**Crystals that contain sodium: density and effective hole mass**

The density and effective hole mass of 8 crystals that contain sodium were calculated with r2SCAN+D3(BJ), using VASP, and are given in the table. These results do not tell whether every crystal here can be made, and some exist only on paper.

| crystal | density (g/cm³) | hole mass (mₑ) |
|---|---|---|
| NaLiSi4N6 (Cm) | 3.1 | 2.2 |
| K3NaSe2O6 (P-3) | 3.3 | 2.1 |
| NaSrIn3P4 (P-43m) | 3.9 | 0.3 |
| Na4SrTe2F2 (P4/mmm) | 2.9 | 1.0 |
| K3NaTeSeO6 (P3) | 3.6 | 2.0 |
| Na2Te (antifluorite) | 3.1 | 0.7 |
| Na2CaH2Cl2 (P4/mmm) | 1.7 | 1.1 |
| Na2CdCl2F2 (P4/mmm) | 2.7 | 1.1 |

The density of NaSrIn3P4, 3.9 g/cm³, is the highest in the table. That of Na2CaH2Cl2, 1.7 g/cm³, is the lowest. Density and effective hole mass are not clearly related here.